### Calculated values of density, elastic constant C13, maximum zone-centre phonon frequency without LO shift and Poisson's ratio across crystals that contain fluorine

This table collects the calculated density, elastic constant C13, maximum zone-centre phonon frequency without LO shift and Poisson's ratio of 12 crystals that contain fluorine. UPET serves for all calculations, which use PET-MAD-S 1.6.

```
crystal   structure  density (g/cm³)  C13 (GPa)  max. phonon at Γ, no LO shift (cm⁻¹)  Poisson's ratio
AgHF2          R-3m            4.404       52.8                               1438.74             0.47
HfAlN2F       P-6m2            7.421       50.0                                870.65             0.34
CsRbZrF6       P3m1            4.232       17.6                                559.92             0.29
CsRbSnF6       P3m1            4.611       16.4                                550.01             0.28
CaMgNF        I-4m2            3.028       44.6                                549.83             0.24
KClF4        I4/mcm            2.490       20.4                                498.88             0.33
ScZn2S3F      P-6m2            4.418       58.3                                419.85             0.44
SrCa2F6      I4/mmm            3.613       47.4                                404.69             0.29
HfTeF2       P4/mmm            5.960       -3.4                                395.14             0.29
NaAgF2         P3m1            5.246       54.0                                379.27             0.42
BaHgF4         R-3m            6.745       59.7                                312.73             0.44
Ag2BrF         R-3m            6.966       43.4                                167.51             0.40
```

Of all entries, AgHF2 shows the highest Poisson's ratio, at 0.47, while CaMgNF shows the lowest Poisson's ratio, at 0.24. A higher Poisson's ratio mostly goes with a higher elastic constant C13 in this set. One exception is CsRbZrF6: its Poisson's ratio is higher than that of CaMgNF (0.29 against 0.24), yet its elastic constant C13 is lower (17.6 GPa against 44.6 GPa). Another exception involves SrCa2F6 and KClF4. Here KClF4 shows the higher Poisson's ratio, 0.33 against 0.29, and nevertheless a lower elastic constant C13, 20.4 GPa against 47.4 GPa for SrCa2F6. We split the table into the 3 crystals that contain silver and the others. Their mean Poisson's ratio is 0.43 and 0.33, respectively.